Below you find the distance to the site's neighbours, density of states near the Fermi level and change in volume per atom for 6 point defects in crystals that contain germanium. The numbers are calculated values. We used rSCAN in GPAW 26.7.0.

| crystal | crystal structure | defect | mean distance to neighbours (Å) | DOS within 0.4 eV of the Fermi level (states/eV per atom) | change in volume (%) |
|---|---|---|---|---|---|
| Si2GeSnC2 | I-4m2 | Bi-doped, cell of 30 atoms | 2.28 | 0.12 | 1.4 |
| W4Si5Ge3 | Amm2 | 25% Mo | 2.64 | 0.13 | -0.1 |
| Si3GeC2 | Cmc2_1 | As-doped, cell of 24 atoms | 2.32 | 0.13 | 6.2 |
| Ge | diamond | 12.5% As | 2.52 | 0.30 | 3.1 |
| GeSn | zinc blende | 25% In | 2.63 | 0.30 | 0.0 |
| LiPd2Ge | Heusler | 25% Al | 2.61 | 0.43 | -0.4 |

In most cases a larger change in volume per atom goes with a smaller distance to the site's neighbours. Take W4Si5Ge3 with 25% Mo and LiPd2Ge with 25% Al. The change in volume per atom of W4Si5Ge3 with 25% Mo is larger, -0.1 % against -0.4 %. But its distance to the site's neighbours is larger, 2.64 Å against 2.61 Å. Among the crystals that contain silicon, 3 in all, the mean distance to the site's neighbours is 2.41 Å. Among the others it is 2.59 Å.